Point defects in crystals that contain silicon and their calculated maximum gap near the Fermi level and maximum atomic spin moment

We list 15 point defects in crystals that contain silicon in the table below. Each row shows the maximum gap near the Fermi level and maximum atomic spin moment of one crystal. These values were computed with PBE in GPAW. All structures had already been relaxed with PBEsol. This is a different method from the one used for the values.

```
crystal     crystal structure                                      defect  max. gap near the Fermi level (eV)  max. spin moment of an atom (μB)
Zr2SiGeO8                 I-4                  Ta-doped, cell of 24 atoms                               3.379                               0.7
Y2Si2O7                P2_1/c                                      25% Zr                               4.416                               0.6
SiGeN2O                    Cm                Ge vacancy, cell of 29 atoms                               2.746                               0.4
Si3Bi4O12               I-43d         Si-on-Bi antisite, cell of 38 atoms                               1.668                               0.3
Si2GeO6                    C2                                     4.17% N                               3.091                               0.3
Si2CN4                   Aea2                Si vacancy, cell of 27 atoms                               3.773                               0.3
Si2GeSn3N8                 Pm  Sn vacancy (site 2 of 3), cell of 27 atoms                               0.374                               0.3
Ti3SiO8                 P-4m2                  As-doped, cell of 24 atoms                               1.324                               0.3
HfSiGe2O8                Cmmm                                     12.5% N                               2.007                               0.3
Si3Ge3N8                   C2  Ge vacancy (site 2 of 2), cell of 27 atoms                               2.323                               0.2
Si3N4                  P6_3/m                                     6.25% C                               2.610                               0.2
Si5GeN8                   I-4            N interstitial, cell of 29 atoms                               1.652                               0.2
Si2GeN4                    Cc                  Sb-doped, cell of 28 atoms                               1.476                               0.2
SiO2                       C2                  Ag-doped, cell of 24 atoms                               3.825                               0.1
SiGeO4                 C222_1                  Al-doped, cell of 24 atoms                               4.406                               0.1
```

Among these crystals, the maximum gap near the Fermi level is largest for Y2Si2O7 with 25% Zr (4.416 eV). It is smallest for the Sn vacancy in Si2GeSn3N8 (0.374 eV). The maximum gap near the Fermi level does not follow the maximum atomic spin moment in any clear way here.